Crystals of space group P3m1: lattice thermal conductivity at 300 K, refractive index and Grüneisen parameter

The following table collects calculated lattice thermal conductivity at 300 K, refractive index and Grüneisen parameter for 11 crystals of space group P3m1. We obtain them with PBEsol in VASP.

| crystal | lattice thermal conductivity at 300 K (W/(m K)) | long-wavelength refractive index | Grüneisen parameter at 300 K |
|---|---|---|---|
| ScAlGaN3 | 10 | 2.83 | 2.0 |
| YAlN2 | 23 | 2.50 | 0.9 |
| ScAlInN3 | 9 | 2.87 | 1.9 |
| MgZnSeS | 11 | 2.35 | 0.6 |
| ScCuS2 | 5 | 3.32 | 1.6 |
| Al2GaAs2P | 31 | 3.21 | 0.6 |
| ScInN2 | 58 | 2.63 | 0.6 |
| BeCdSeS | 13 | 2.50 | 0.7 |
| MgZn2S3 | 17 | 2.32 | 0.7 |
| GaAlP2 | 49 | 3.07 | 0.5 |
| ScAl2N3 | 88 | 2.35 | 0.7 |

The lowest lattice thermal conductivity at 300 K belongs to ScCuS2 (5 W/(m K)), the highest lattice thermal conductivity at 300 K to ScAl2N3 (88 W/(m K)). In most cases, a crystal with a higher lattice thermal conductivity at 300 K shows a smaller Grüneisen parameter. YAlN2 runs against this tendency: its lattice thermal conductivity at 300 K is higher than that of MgZnSeS (23 W/(m K) against 11 W/(m K)), yet its Grüneisen parameter is larger (0.9 against 0.6).